# Films with (110) faces compared by work function and density of states near the Fermi level

This table brings together 10 films with (110) faces and their work function and density of states near the Fermi level. The numbers come from PBE+D3 calculations run in GPAW 26.7.0. Before these calculations, all structures were relaxed with PBEsol.

```
crystal        crystal structure                    film  work function (eV)  DOS within 0.2 eV of the Fermi level (states/eV per atom)
Al2CuAg(110)                P4mm                   5.9 Å                4.37                                                       0.36
SrZn2Ag(110)              P4/mmm                   9.7 Å                2.97                                                       0.56
MgAu(110)              CsCl type                   9.2 Å                4.04                                                       0.25
LiPb(110)              CsCl type                   7.4 Å                3.89                                                       0.34
LiInCuAu(110)              F-43m                   8.8 Å                3.73                                                       0.38
Li3Cd(110)                 Fm-3m                   9.3 Å                3.11                                                       0.54
Li2AuSn(110)               F-43m                   9.1 Å                3.97                                                       0.34
ZnCu(110)              CsCl type                   8.2 Å                4.63                                                       0.30
MgCdAu2(110)                   –  9 Å, Cd at the surface                4.41                                                       0.33
CuSn4(110)                  Ccce                  11.1 Å                4.03                                                       0.45
```

- On the whole, crystals with a higher density of states near the Fermi level have a smaller work function, though not every pair follows this.
- Not all crystals follow this pattern. The density of states near the Fermi level is higher for MgCdAu2(110) (0.33 states/eV per atom) than for MgAu(110) (0.25 states/eV per atom), whereas the work function of MgCdAu2(110) (4.41 eV) is larger than that of MgAu(110) (4.04 eV).
- CuSn4(110) and LiPb(110) also go against the trend: CuSn4(110) has the higher density of states near the Fermi level (0.45 states/eV per atom against 0.34 states/eV per atom), yet its work function of 4.03 eV is larger than the 3.89 eV of LiPb(110).
- If we split the table, the 4 crystals that contain gold come to a mean density of states near the Fermi level of 0.33 states/eV per atom, against 0.43 states/eV per atom for all others.